# Calculated band gaps for crystals that contain titanium

The table gives band gaps of 9 crystals that contain titanium. These are calculated values, obtained with HSEsol in the unnamed code. Before these calculations, the structures were relaxed with rVV10. Note on the mass column: it is taken from the formula and was not calculated.

| crystal | band gap (eV) | mean atomic mass (u) |
|---|---|---|
| Ca2TiSnO6 (P4mm) | 3.5 | 34 |
| Sr2TiSnO6 (P4/mmm) | 3.3 | 44 |
| Ba2TiSnO6 (P4/mmm) | 3.1 | 54 |
| Zr3TiSe3S5 (P3m1) | 0.9 | 60 |
| TiMo3Se3S5 (P3m1) | 0.0 | 61 |
| TiSnSe2S2 (P3m1) | 0.8 | 65 |
| TiSn3Se3S5 (P3m1) | 1.0 | 67 |
| Ti2MoSe6 (C2/m) | 0.0 | 74 |
| Hf3TiSe3S5 (P3m1) | 0.9 | 82 |

For crystals that contain selenium (6 of them), the average band gap is 0.6 eV. For the others it is 3.3 eV. Sorting by band gap roughly reverses the order by mean atomic mass. A larger band gap mostly means a lower mean atomic mass. Compare Hf3TiSe3S5 and TiMo3Se3S5. Band gap: 0.9 eV and 0.0 eV. Mean atomic mass: 82 u and 61 u. So Hf3TiSe3S5 has the larger band gap but the higher mean atomic mass.